We begin with a table of 16 crystals of the CsCl type and their density of states near the Fermi level and Fermi velocity. The values come from calculations with r2SCAN, carried out in VASP. Before these calculations, the structures had been relaxed with another method, PBEsol. The mean atomic mass follows from the formula alone, so it is not among the calculated results.

```
crystal  DOS within 0.2 eV of the Fermi level (states/eV per atom)  mean Fermi velocity (×10⁵ m/s)  mean atomic mass (u)
ZnAu                                                          0.22                            15.9                 131.2
AlRh                                                          0.24                             6.1                  64.9
ScAl                                                          0.36                             5.1                  36.0
AlNi                                                          0.40                             7.2                  42.8
YAu                                                           0.51                             7.0                 142.9
TiCu                                                          0.54                             4.0                  55.7
InBi                                                          0.55                            11.7                 161.9
TaW                                                           0.69                             7.1                 182.4
CoPd                                                          0.76                             4.2                  82.7
FeRh                                                          0.77                             3.4                  79.4
CoPt                                                          0.79                             4.6                 127.0
YZn                                                           0.90                             3.8                  77.1
ZrNi                                                          1.02                             4.7                  75.0
CoNi                                                          1.15                             3.5                  58.8
TiNi                                                          1.24                             3.7                  53.3
TmZn                                                          3.57                             1.0                 117.2
```

Of all the crystals listed, ZnAu has the highest Fermi velocity, at 15.9 ×10⁵ m/s. The lowest Fermi velocity belongs to TmZn, at 1.0 ×10⁵ m/s. Crystals with a higher Fermi velocity tend to have a lower density of states near the Fermi level. The tendency is not without exceptions. Compare InBi with AlRh: the Fermi velocity of InBi, 11.7 ×10⁵ m/s, is higher than the 6.1 ×10⁵ m/s of AlRh, and yet the density of states near the Fermi level of InBi, 0.55 states/eV per atom, is higher than that of AlRh, 0.24 states/eV per atom. The series CoNi 3.5 ×10⁵ m/s, CoPd 4.2 ×10⁵ m/s, CoPt 4.6 ×10⁵ m/s differs in a single element, taken further down the same group each time. Along it the Fermi velocity grows at every step.